**Computed values for crystals of space group I4/mmm: elastic constant C12 and elastic constant C33**

Using PBEsol as implemented in the unnamed code, the elastic constant C12 and elastic constant C33 were computed for 13 crystals of space group I4/mmm. The table summarizes these values.

| crystal | C12 (GPa) | C33 (GPa) |
|---|---|---|
| Hf4TiN5 | 229 | 593.9 |
| Zr2HfCN2 | 183 | 564.8 |
| NbMo2 | 153 | 422.8 |
| VSi2 | 176 | 422.7 |
| Ta8Pt | 174 | 304.3 |
| NiAgRu2 | 217 | 293.5 |
| Ru2Ge3 | 207 | 268.1 |
| YNi2Si2 | 71 | 239.2 |
| Sc2Al2As3N | 52 | 206.2 |
| AlCu5Au2 | 62 | 193.4 |
| Ba3Sc2O6 | 97 | 164.9 |
| ZrH2 | 98 | 155.6 |
| K2Na3Br5 | 17 | 41.9 |

In general, the elastic constant C12 is higher where the elastic constant C33 is higher, with some exceptions. A case that does not fit is that of NbMo2 and Ru2Ge3. The elastic constant C33 is 422.8 GPa for NbMo2 and 268.1 GPa for Ru2Ge3, and the elastic constant C12 is 153 GPa and 207 GPa, so the crystal with the higher elastic constant C33 here has the lower elastic constant C12. The same kind of departure appears when Sc2Al2As3N is compared with ZrH2. At 206.2 GPa, the elastic constant C33 of Sc2Al2As3N is higher than that of ZrH2, which is 155.6 GPa, but the elastic constant C12 of Sc2Al2As3N, at 52 GPa, is lower than the value of 98 GPa for ZrH2. The highest elastic constant C33 in the table belongs to Hf4TiN5 (593.9 GPa), while K2Na3Br5 has the lowest (41.9 GPa).